**Calculated birefringence and band gap for crystals that contain lanthanum**

This memo covers 20 crystals that contain lanthanum. For each one the table gives the birefringence and band gap, calculated with PBEsol in Quantum ESPRESSO 7.5.

| crystal | structure | birefringence, extraordinary less ordinary index | band gap (eV) |
|---|---|---|---|
| LaYCl6 | P-6 | 0.09 | 3.980 |
| LaAlO3 | I4/mcm | 0.03 | 3.479 |
| La2SeO2 | P-3m1 | 0.02 | 2.355 |
| La2SO2 | P-3m1 | 0.01 | 2.969 |
| LaOF | half-Heusler | 0.00 | 4.976 |
| La2MgS4 | spinel | 0.00 | 1.545 |
| Ba2LaTaO6 | Fm-3m | 0.00 | 3.502 |
| Cs2LaAgCl6 | Fm-3m | 0.00 | 3.560 |
| Rb2LaAgCl6 | Fm-3m | 0.00 | 3.290 |
| Cs2NaLaCl6 | Fm-3m | 0.00 | 5.080 |
| La2HSeSF | P3m1 | -0.01 | 1.714 |
| La2O3 | P-3m1 | -0.02 | 3.792 |
| LaAlO3 | R-3c | -0.02 | 3.966 |
| Ba2LaSbO6 | R-3 | -0.03 | 4.059 |
| Ba2LaTaO6 | R-3 | -0.03 | 3.699 |
| LaGaO3 | R-3c | -0.06 | 3.708 |
| LaOF | R-3m | -0.08 | 4.260 |
| KLaTiO4 | P4/nmm | -0.13 | 2.443 |
| LaIO | P4/nmm | -0.16 | 3.258 |
| KLaBrN | R3m | -0.32 | 2.044 |

I find the highest birefringence for LaYCl6, 0.09, and the lowest birefringence for KLaBrN, -0.32. Knowing the band gap of a crystal in this set tells me little about its birefringence.